This table gives the effective electron mass, formation energy and band gap of 12 crystals of space group Pmm2 as calculated with r2SCAN in the unnamed plane-wave code. The column of mean atomic mass comes from the formula, not from the calculations.

| crystal | mean atomic mass (u) | electron mass (mₑ) | formation energy (eV/atom) | band gap (eV) |
|---|---|---|---|---|
| AlGa3Sb3P | 79.05 | 0.149 | −0.29 | 0.444 |
| Cs2Pb2IBr2Cl3 | 107.33 | 0.264 | −1.62 | 1.971 |
| Ti2SnPb3O9 | 65.34 | 0.644 | −2.22 | 2.513 |
| ZrTiGe2O6 | 38.03 | 0.439 | −2.35 | 1.862 |
| ZrHf2SnO8 | 57.91 | 0.475 | −3.23 | 3.207 |
| Si3SnO8 | 27.58 | 0.369 | −2.48 | 4.341 |
| MnCd3Se4 | 88.51 | 0.141 | −0.81 | 1.216 |
| Al2GaInSb4 | 90.69 | 0.138 | −0.24 | 0.773 |
| ZrHf2Pb3O9 | 80.92 | 0.331 | −2.74 | 2.633 |
| MgZn5Te6 | 93.07 | 0.128 | −0.64 | 1.899 |
| Ta2NbVO10 | 47.55 | 0.934 | −2.78 | 1.260 |
| Al2In4AsP5 | 61.92 | 0.133 | −0.48 | 1.560 |

In most pairs of crystals, the one with the higher formation energy has the smaller band gap. The formation energy of Cs2Pb2IBr2Cl3 is higher than that of Ta2NbVO10, −1.62 eV/atom compared with −2.78 eV/atom, and still its band gap is larger: 1.971 eV for Cs2Pb2IBr2Cl3, 1.260 eV for Ta2NbVO10.